**Crystals that contain lithium: volume per atom and density**

The following table contains calculated values of volume per atom and density for 11 crystals that contain lithium. The calculations were carried out in SevenNet with SevenNet-0. The mean atomic mass in the table is not a result of the calculations. It follows directly from the formula.

```
crystal              volume per atom (Å³)  density (g/cm³)  mean atomic mass (u)
Li3Al2GaO6 (C2/m)                     8.6             3.87                 20.04
NaLiAl2O4 (C2/m)                      9.2             3.35                 18.49
LiTiO2 (R3m)                          9.6             3.76                 21.70
NaLiMn2O4 (Pmm2)                     10.7             3.97                 25.48
Li2TaSbO6 (R3)                       10.8             6.36                 41.26
SrLi2Ta2O7 (I4/mmm)                  12.2             6.51                 47.95
SrLi2TaNbO7 (I4mm)                   12.3             5.48                 40.61
LiHf2SbO6 (I-42m)                    13.1             7.39                 58.17
SrLiLaZr3O9 (P3m1)                   14.8             4.88                 43.41
LiCuAgSe2 (C2/m)                     22.2             5.03                 67.26
Ca4Li5Al3 (P2/m)                     24.3             1.57                 23.00
```

The volume per atom ranges from 8.6 Å³ for Li3Al2GaO6 to 24.3 Å³ for Ca4Li5Al3. When the crystals are compared in pairs, the one with the higher mean atomic mass usually also has the larger volume per atom. An exception to this tendency is formed by SrLi2Ta2O7 and Ca4Li5Al3. The mean atomic mass of SrLi2Ta2O7 is higher (47.95 u against 23.00 u), yet its volume per atom (12.2 Å³) is smaller than that of Ca4Li5Al3 (24.3 Å³).